# The volume per atom, formation energy and lattice parameter c of crystals of space group I-42d that contain selenium

Here we collect calculated values of the volume per atom, formation energy and lattice parameter c for 6 crystals of space group I-42d that contain selenium. Every value comes from PBE+U calculations run in VASP.

| crystal | volume per atom (Å³) | formation energy (eV/atom) | c (Å) |
|---|---|---|---|
| Pr2EuSe4 | 26.72 | −2.22 | 9.069 |
| Nd2EuSe4 | 26.34 | −2.21 | 9.022 |
| SrGd2Se4 | 25.75 | −2.16 | 8.950 |
| Sm2EuSe4 | 25.75 | −2.20 | 8.948 |
| Gd2PbSe4 | 25.67 | −1.71 | 8.926 |
| EuGd2Se4 | 25.43 | −2.16 | 8.903 |

There is a tendency, rather than a strict rule, for a larger lattice parameter c to accompany a larger volume per atom. The lattice parameter c ranges from 8.903 Å for EuGd2Se4 up to 9.069 Å for Pr2EuSe4. Averaged over the 3 crystals that contain gadolinium, the lattice parameter c is 8.926 Å. For the remaining crystals it is 9.013 Å.